Calculated density of states near the Fermi level, mean nearest-neighbour distance and Fermi velocity for crystals of two elements

I ran r2SCAN calculations in the unnamed code for 10 crystals of two elements and collected their density of states near the Fermi level, mean nearest-neighbour distance and Fermi velocity in the table below.

```
crystal	structure	DOS within 0.2 eV of the Fermi level (states/eV per atom)	mean nearest-neighbour distance (Å)	mean Fermi velocity (×10⁵ m/s)
WMo2	CdI2 type	0.501	2.732	8.0
TiCu3	Fm-3m	0.698	2.539	3.5
SnN	rock salt	0.420	2.427	8.4
GdPt3	Cu3Au type	0.643	2.913	4.3
TaMo3	P4/mmm	0.464	2.747	7.0
In2Au	antifluorite	0.333	2.843	12.0
NiS	rock salt	0.625	2.354	7.1
Ta3W	P4/mmm	1.024	2.811	5.8
La2C	R-3m	0.660	2.600	4.1
VCo	CsCl type	0.503	2.502	3.1
```

No crystal in the table exceeds GdPt3 in mean nearest-neighbour distance (2.913 Å), and none falls below NiS (2.354 Å). Mean nearest-neighbour distance and Fermi velocity do not appear to be related in any obvious way here.